### Point defects in crystals that contain tin: distance to the site's neighbours and change in volume per atom

Table contents: distance to the site's neighbours and change in volume per atom of 10 point defects in crystals that contain tin, from PBEsol calculations performed with VASP 6.6.1.

| crystal | crystal structure | defect | mean distance to neighbours (Å) | change in volume (%) |
|---|---|---|---|---|
| MgSn2Pb3Se6 | P3m1 | 11.1% Sb | 2.91 | -0.58 |
| Ta6SnPb | Pm-3 | Ge-doped, cell of 32 atoms | 2.86 | -1.23 |
| Ge11Sn5 | P3m1 | 6.67% Bi | 2.73 | 0.78 |
| Sn | P6_3/mmc | 3.12% P | 2.67 | -1.26 |
| MgSnSb2 | R3m | 25% Cu | 2.51 | -4.41 |
| Si5Ge2Sn3 | R3m | 20% P | 2.41 | -0.39 |
| Si10GeSn | Cm | 5% P | 2.34 | -0.87 |
| Mg2SiSnN4 | I-4 | 25% S | 2.30 | 17.75 |
| Si5SnC6 | Pm | Al-doped, cell of 24 atoms | 2.00 | 1.25 |
| SiGe2Sn3N8 | Pm | Al-doped, cell of 28 atoms | 1.87 | -1.25 |

- Within this table, distance to the site's neighbours does not follow change in volume per atom in any evident way.
- For Sn with 3.12% P and Al-doped SiGe2Sn3N8, change in volume per atom agrees closely (-1.26 % against -1.25 %), but distance to the site's neighbours does not (2.67 Å against 1.87 Å).
- Among the listed crystals, change in volume per atom is largest for Mg2SiSnN4 with 25% S (17.75 %) and smallest for MgSnSb2 with 25% Cu (-4.41 %).